This table gives calculated formation energy and density of states near the Fermi level for 7 crystals that contain potassium. The method is PBE, and the calculations were done in Quantum ESPRESSO. The mean atomic mass comes from the formula alone, not from the calculations.

| crystal | formation energy (eV/atom) | mean atomic mass (u) | DOS within 0.2 eV of the Fermi level (states/eV per atom) |
|---|---|---|---|
| KLaBi (I4/mmm) | -0.551 | 129.0 | 0.6 |
| KLaCrO4 (I4mm) | -2.357 | 42.0 | 0.7 |
| K2AlAuI6 (P4/mmm) | -0.876 | 106.4 | 0.1 |
| KLiMoN2 (P-4m2) | -0.375 | 34.0 | 0.2 |
| KNaNbSe2 (P3m1) | -0.649 | 62.6 | 0.5 |
| KWN2F (P4/mmm) | -0.784 | 54.0 | 0.3 |
| K2TlAuI6 (P4/mmm) | -0.789 | 124.1 | 0.3 |

Sorted by formation energy, the crystals show no orderly pattern in their densities of states near the Fermi level. The density of states near the Fermi level ranges from 0.1 states/eV per atom for K2AlAuI6 to 0.7 states/eV per atom for KLaCrO4.